Nickel-doped crystals: change in volume per atom and distance to the site's neighbours

Below are the change in volume per atom and distance to the site's neighbours of 13 nickel-doped crystals. None of these values is measured: each was calculated with PBEsol, using the unnamed code.

| crystal | crystal structure | defect | change in volume (%) | mean distance to neighbours (Å) |
|---|---|---|---|---|
| AlPt | P2_13 | Ni-doped, cell of 64 atoms | -0.4 | 2.565 |
| ZrO2 | P4_2/nmc | Ni-doped, cell of 24 atoms | -1.5 | 1.872 |
| Hf2CoCuGe2 | R3m | Ni-doped, cell of 24 atoms | 0.1 | 2.508 |
| Hf2Cu | I4/mmm | Ni-doped, −0.8% biaxial strain in the (001) plane, cell of 27 atoms | -0.4 | 2.889 |
| BN | wurtzite | Ni-doped, cell of 72 atoms | 2.0 | 1.792 |
| AlCo | CsCl type | Ni-doped, cell of 32 atoms | 0.3 | 2.461 |
| AuSn | NiAs type | Ni-doped, cell of 32 atoms | -2.1 | 2.689 |
| GaSb | zinc blende | Ni-doped, cell of 32 atoms | -1.5 | 2.452 |
| LuPd3 | Cu3Au type | Ni-doped, cell of 32 atoms | -0.7 | 2.805 |
| Zn2Al7 | P-31m | Ni-doped, cell of 27 atoms | -2.0 | 2.735 |
| Cu2ZnSnS4 | I-4 | Ni-doped, cell of 40 atoms | -2.4 | 2.197 |
| AlIr | CsCl type | Ni-doped, cell of 32 atoms | -0.6 | 2.532 |
| Ge | P6_3/mmc | Ni-doped, cell of 48 atoms | -1.5 | 2.261 |

At the top of the range for distance to the site's neighbours is Ni-doped Hf2Cu, with 2.889 Å. At the bottom is Ni-doped BN, with 1.792 Å. For this set of crystals, the distance to the site's neighbours neither rises nor falls consistently with the change in volume per atom.